**Tabulated volume per atom, maximum zone-centre phonon frequency without LO shift and minimum optical phonon frequency for crystals that contain titanium**

In the table that follows, 14 crystals that contain titanium are listed together with their volume per atom, maximum zone-centre phonon frequency without LO shift and minimum optical phonon frequency, as calculated with MACE-MPA-0 in MACE 0.3.16.

<table>
<tr><th>crystal</th><th>structure</th><th>volume per atom (Å³)</th><th>max. phonon at Γ, no LO shift (cm⁻¹)</th><th>min. optical phonon at Γ (cm⁻¹)</th></tr>
<tr><td>Sr3Ti2SnO9</td><td>P4/mmm</td><td>12.78</td><td>750.62</td><td>-166.8</td></tr>
<tr><td>MgTiIn2O6</td><td>P4/mmm</td><td>12.07</td><td>749.13</td><td>-205.5</td></tr>
<tr><td>Ba3HfTi2O9</td><td>Cmmm</td><td>13.70</td><td>743.36</td><td>-283.8</td></tr>
<tr><td>Sc2TiAlO6</td><td>P4/mmm</td><td>10.71</td><td>734.04</td><td>-233.0</td></tr>
<tr><td>TiSnPb2O6</td><td>R3m</td><td>13.53</td><td>720.43</td><td>-99.1</td></tr>
<tr><td>TiNbMo2N4</td><td>P3m1</td><td>10.14</td><td>584.72</td><td>94.1</td></tr>
<tr><td>HfTiSnN3</td><td>P3m1</td><td>13.42</td><td>553.39</td><td>-56.1</td></tr>
<tr><td>TiTaC</td><td>R3m</td><td>13.48</td><td>551.31</td><td>164.7</td></tr>
<tr><td>Ti4Al2PC</td><td>P-3m1</td><td>15.00</td><td>508.91</td><td>96.2</td></tr>
<tr><td>TiTaAl9Mo</td><td>Fmm2</td><td>15.16</td><td>362.41</td><td>86.7</td></tr>
<tr><td>Ti2Pb2P3Cl3</td><td>P-6m2</td><td>21.59</td><td>323.85</td><td>-97.3</td></tr>
<tr><td>TiPtSiGe</td><td>Pmn2_1</td><td>16.22</td><td>298.29</td><td>61.9</td></tr>
<tr><td>Ti3PtSi4</td><td>Amm2</td><td>14.25</td><td>297.03</td><td>92.8</td></tr>
<tr><td>Ti2InGe</td><td>P6_3/mmc</td><td>19.18</td><td>270.87</td><td>62.5</td></tr>
</table>

At one end of the range lies Sr3Ti2SnO9, with a maximum zone-centre phonon frequency without LO shift of 750.62 cm⁻¹, and at the other end lies Ti2InGe, with a maximum zone-centre phonon frequency without LO shift of 270.87 cm⁻¹. The volume per atom and the maximum zone-centre phonon frequency without LO shift are broadly related in the opposite sense, a larger volume per atom usually going with a lower maximum zone-centre phonon frequency without LO shift. The tendency does not hold for Sr3Ti2SnO9 and TiNbMo2N4. Here Sr3Ti2SnO9 has the larger volume per atom (12.78 Å³, against 10.14 Å³ for TiNbMo2N4), but its maximum zone-centre phonon frequency without LO shift, 750.62 cm⁻¹, is higher than the 584.72 cm⁻¹ found for TiNbMo2N4. The 5 crystals that contain oxygen have a mean maximum zone-centre phonon frequency without LO shift of 739.52 cm⁻¹, while the mean for the remaining crystals is 416.75 cm⁻¹. In the table, imaginary phonon frequencies are listed as negative values, and any such value indicates that the structure is not stable in the form considered. It should be kept in mind that these calculations say nothing about whether all of the crystals can be made. Some of them exist only on paper.